For 13 crystals that contain cadmium, the table gives the bulk modulus and elastic constant C13 as calculated with SevenNet-0 in SevenNet.

| crystal | structure | bulk modulus (GPa) | C13 (GPa) |
|---|---|---|---|
| AlGaCdSe4 | I-4 | 28.3 | 23 |
| Sc2Cd3O6 | R3m | 120.1 | 86 |
| Cd5S4O | I-4m2 | 58.0 | 51 |
| ZnCdSiGeO6 | R3 | 117.7 | 50 |
| CdSnF4 | R-3m | 85.5 | 79 |
| Cd2Pd | I4/mcm | 62.6 | 49 |
| CdSe | wurtzite | 44.4 | 33 |
| MgZnCdO3 | P3m1 | 157.7 | 108 |
| Mn2CdO4 | I4_1/a | 132.2 | 122 |
| MgCdCu2O4 | P3m1 | 115.9 | 97 |
| Cd5TeSe2S2 | I-4m2 | 43.5 | 39 |
| ZnCdO2 | P-4m2 | 112.6 | 104 |
| MgZnCd2O4 | P4/mmm | 152.2 | 126 |

For the elastic constant C13, the extremes are MgZnCd2O4 at 126 GPa and AlGaCdSe4 at 23 GPa. On the whole, the bulk modulus is higher where the elastic constant C13 is higher. Against this tendency, CdSnF4 has a higher elastic constant C13 than ZnCdSiGeO6 (79 GPa against 50 GPa) and still a lower bulk modulus (85.5 GPa against 117.7 GPa). Compare ZnCdO2 and Sc2Cd3O6 as well. The elastic constant C13 of ZnCdO2 (104 GPa) is higher than that of Sc2Cd3O6 (86 GPa), while the bulk modulus of ZnCdO2 is lower, with 112.6 GPa against 120.1 GPa. A mean elastic constant C13 of 32 GPa is found for the 3 crystals that contain selenium, and one of 87 GPa for the others.

These results say nothing about whether every crystal listed can actually be made. Some are known only on paper.